Below are the volume per atom, effective electron mass, band gap and density of 11 crystals that contain germanium, all calculated with HSE06 using VASP.

```
crystal     structure  volume per atom (Å³)  electron mass (mₑ)  band gap (eV)  density (g/cm³)
Ca6SiGeO2       Fm-3m                 20.98               0.085           0.49            2.954
MgGeSb2         I-42d                 31.30               0.074           0.94            4.515
Ga2GeS          I-42d                 22.30               0.090           1.49            4.545
MgBe3Ge4P8         C2                 18.47               0.613           1.76            3.313
GeSe2        P4_12_12                 28.31               0.561           2.05            4.508
GeSnS4         P222_1                 26.95               0.460           3.43            3.282
Ge2Bi2O7        Fd-3m                 11.84               0.545           3.84            8.607
Ge3N4          P6_3/m                 12.25               0.271           3.84            5.304
In2Ge2O7         C2/m                 12.98               0.278           3.90            5.662
SiGe5N8            Pm                 11.92               0.305           4.23            5.009
GeO2         P4_12_12                 15.62               0.454           5.52            3.708
```

Crystals with a larger volume per atom mostly have a smaller band gap. GeO2 does not follow this: its volume per atom is larger than that of Ge2Bi2O7 (15.62 Å³ against 11.84 Å³), yet its band gap is larger (5.52 eV against 3.84 eV). The band gap is largest for GeO2 (5.52 eV) and smallest for Ca6SiGeO2 (0.49 eV).